### Calculated work function, band gap and mean nearest-neighbour distance for films with (100) faces that contain lead

The work function, band gap and mean nearest-neighbour distance of 9 films with (100) faces that contain lead were computed at the PBEsol level with Quantum ESPRESSO 7.5. The table below collects the results.

```
crystal           crystal structure                    film  work function (eV)  band gap (eV)  mean nearest-neighbour distance (Å)
Sc3Pb(100)                   I4/mmm                   4.3 Å                 3.3           0.00                                3.016
Pb3Se2S(100)                   Immm                   6.4 Å                 4.4           0.00                                2.903
SnPb(100)                      Pmma                   4.7 Å                 4.1           0.00                                3.197
Ca2Au2Pb(100)                P4/mbm                   4.0 Å                 3.4           0.00                                2.938
PtPb4(100)                   P4/nbm                  10.0 Å                 4.0           0.00                                2.773
Pb6SeS5(100)                   C2/m                   6.3 Å                 4.2           0.00                                2.857
AuRhPb4(100)                   I422                   7.0 Å                 3.6           0.00                                2.759
MgPb(100)                      Pmma                  13.3 Å                 3.8           0.00                                3.172
Ca2GePbB2P2(100)                  –  8 Å, Pb at the surface                 3.6           0.00                                2.214
```

Comparing mean nearest-neighbour distance with work function for these crystals gave no clear tendency in either direction. A similar mean nearest-neighbour distance did not mean a similar work function: Pb3Se2S(100) and Ca2Au2Pb(100) had 2.903 Å and 2.938 Å, yet 4.4 eV and 3.4 eV. SnPb(100) had the largest mean nearest-neighbour distance in the table (3.197 Å), and Ca2GePbB2P2(100) had the smallest mean nearest-neighbour distance (2.214 Å).